For 6 crystals of space group I4/mmm, we calculated the net spin moment per atom, volume per atom and product of resistivity and mean free path with PBEsol, using VASP 6.6.1. The results are collected in the following table.

| crystal | net moment per atom (μB) | volume per atom (Å³) | resistivity × mean free path (×10⁻¹⁶ Ω m²) |
|---|---|---|---|
| CaCo2P2 | 0.213 | 13.604 | 13.0 |
| Mn2NiPd | 2.180 | 13.210 | 10.0 |
| InCo2Ni | 0.753 | 12.529 | 7.6 |
| Co2NiCu | 0.948 | 10.628 | 6.4 |
| FeCo2Ni | 1.589 | 10.579 | 6.1 |
| Ni2Pd | 0.553 | 11.885 | 4.8 |

The product of resistivity and mean free path is largest for CaCo2P2 (13.0 ×10⁻¹⁶ Ω m²) and smallest for Ni2Pd (4.8 ×10⁻¹⁶ Ω m²). In most cases, the crystal with the larger product of resistivity and mean free path also has the larger volume per atom. An exception: Co2NiCu has a product of resistivity and mean free path of 6.4 ×10⁻¹⁶ Ω m² and Ni2Pd one of 4.8 ×10⁻¹⁶ Ω m², so the product of resistivity and mean free path of Co2NiCu is larger. Even so, the volume per atom of Co2NiCu (10.628 Å³) is smaller than that of Ni2Pd (11.885 Å³).